### Calculated density and maximum zone-centre phonon frequency without LO shift of crystals that contain indium

For each of 14 crystals that contain indium, the table gives the density and maximum zone-centre phonon frequency without LO shift as calculated with PET-OMat-S+D3(BJ) in UPET.

| crystal | structure | density (g/cm³) | max. phonon at Γ, no LO shift (cm⁻¹) |
|---|---|---|---|
| Sc4GaInN6 | C2/m | 5.53 | 659.0 |
| TaInCl8 | P2 | 3.46 | 403.3 |
| In2SbP | P3m1 | 5.25 | 286.5 |
| Ga4In4Se5S3 | P3m1 | 4.96 | 303.1 |
| In2AsP | P3m1 | 5.15 | 319.6 |
| GaInSeS | Cm | 5.15 | 301.3 |
| YAl2InN4 | P4/mmm | 5.73 | 757.5 |
| ScAlInN3 | Imm2 | 5.86 | 599.9 |
| GaIn3Te4 | P3m1 | 5.69 | 233.7 |
| InB3N4 | Imm2 | 3.64 | 1612.1 |
| In2SeS | P6_3mc | 5.07 | 269.0 |
| GaInSe2 | R3m | 5.29 | 260.2 |
| InCuO2 | R-3m | 6.28 | 645.8 |
| In8As7P | R3 | 6.01 | 300.2 |

No trend linking density to maximum zone-centre phonon frequency without LO shift is evident in the data. The density is highest for InCuO2 and lowest for TaInCl8, at 6.28 g/cm³ and 3.46 g/cm³ respectively.